## Survey of mean nearest-neighbour distance, density, Young's modulus and elastic constant C44 across crystals of space group R3 that contain oxygen

This table gives the mean nearest-neighbour distance, density, Young's modulus and elastic constant C44 of 10 crystals of space group R3 that contain oxygen. The values are results of calculations with SevenNet-l3i5 in SevenNet 0.13.0.

```json
[
  {"crystal": "Zn2GeSnO6", "mean nearest-neighbour distance (Å)": 1.9675, "density (g/cm³)": 6.397, "Young's modulus (GPa)": 206.88, "C44 (GPa)": 71.87},
  {"crystal": "TiAlGa2O6", "mean nearest-neighbour distance (Å)": 1.9336, "density (g/cm³)": 5.172, "Young's modulus (GPa)": 212.50, "C44 (GPa)": 70.92},
  {"crystal": "Sc2AlBiO6", "mean nearest-neighbour distance (Å)": 2.0233, "density (g/cm³)": 5.891, "Young's modulus (GPa)": 178.17, "C44 (GPa)": 68.12},
  {"crystal": "CoNi2WO6", "mean nearest-neighbour distance (Å)": 1.9852, "density (g/cm³)": 6.955, "Young's modulus (GPa)": 156.99, "C44 (GPa)": 52.19},
  {"crystal": "LaLuYScO6", "mean nearest-neighbour distance (Å)": 2.1852, "density (g/cm³)": 5.625, "Young's modulus (GPa)": 144.45, "C44 (GPa)": 40.98},
  {"crystal": "HfTiInCuO6", "mean nearest-neighbour distance (Å)": 2.0048, "density (g/cm³)": 6.828, "Young's modulus (GPa)": 122.96, "C44 (GPa)": 34.30},
  {"crystal": "GeSb2O6", "mean nearest-neighbour distance (Å)": 1.9947, "density (g/cm³)": 5.471, "Young's modulus (GPa)": 76.28, "C44 (GPa)": 29.80},
  {"crystal": "SnSb2O6", "mean nearest-neighbour distance (Å)": 2.0595, "density (g/cm³)": 5.409, "Young's modulus (GPa)": 40.05, "C44 (GPa)": 23.67},
  {"crystal": "ZnCdSn2O6", "mean nearest-neighbour distance (Å)": 2.0910, "density (g/cm³)": 6.668, "Young's modulus (GPa)": 101.47, "C44 (GPa)": 20.72},
  {"crystal": "ZnCuSi2O6", "mean nearest-neighbour distance (Å)": 1.8256, "density (g/cm³)": 5.064, "Young's modulus (GPa)": 93.19, "C44 (GPa)": 6.28}
]
```

The Young's modulus spans a range from 40.05 GPa for SnSb2O6 to 212.50 GPa for TiAlGa2O6. Crystals with a higher Young's modulus tend to have a higher elastic constant C44 as well. The rule is not strict. Compare ZnCdSn2O6 and GeSb2O6. The Young's modulus of ZnCdSn2O6 is higher, at 101.47 GPa against 76.28 GPa. Yet its elastic constant C44 is lower: 20.72 GPa against 29.80 GPa. The same holds for ZnCuSi2O6 and SnSb2O6. The Young's modulus of ZnCuSi2O6 is 93.19 GPa, and that of SnSb2O6 is 40.05 GPa. Thus ZnCuSi2O6 has the higher Young's modulus. Its elastic constant C44 of 6.28 GPa is nevertheless lower than the 23.67 GPa of SnSb2O6.